Results on mean nearest-neighbour distance and density for crystals that contain yttrium

This report covers 13 crystals that contain yttrium. Their mean nearest-neighbour distance and density were obtained from PBEsol calculations carried out in the unnamed plane-wave code and are given in the following table. The column for mean atomic mass requires no calculation, since it is determined by the formula.

```
crystal      structure  mean nearest-neighbour distance (Å)  mean atomic mass (u)  density (g/cm³)
YAl3          P6_3/mmc                                 2.83                 42.46            3.679
YTiGe           P4/nmm                                 2.79                 69.80            5.696
Y2AlGaPd8         Cmmm                                 2.61                 93.82            9.156
Lu2Y2O          P4/mmm                                 2.57                108.75            8.116
Y2InN3           P-3m1                                 2.38                 55.78            6.769
LaYO3              R32                                 2.29                 55.16            5.849
YSc4N5            R-3m                                 2.26                 33.88            4.785
YSc2In3N6         I4mm                                 2.26                 50.61            6.760
YGa2Sb2N5        I-4m2                                 2.10                 54.19            5.949
YScO3              R3c                                 2.09                 36.37            4.785
Y2ScCu2AgO6         C2                                 1.95                 46.14            5.267
YB2             I4/mmm                                 1.88                 36.84            4.082
YScSi2O7          C2/c                                 1.73                 27.46            3.730
```

The values of mean nearest-neighbour distance are bounded by those of YAl3 and YScSi2O7, at 2.83 Å and 1.73 Å respectively. A higher mean atomic mass is, for the most part, accompanied by a larger mean nearest-neighbour distance. This does not hold for Y2InN3 and YAl3. The mean atomic mass is 55.78 u for Y2InN3 and 42.46 u for YAl3, while the mean nearest-neighbour distance is 2.38 Å and 2.83 Å, so the mean nearest-neighbour distance of Y2InN3 is smaller.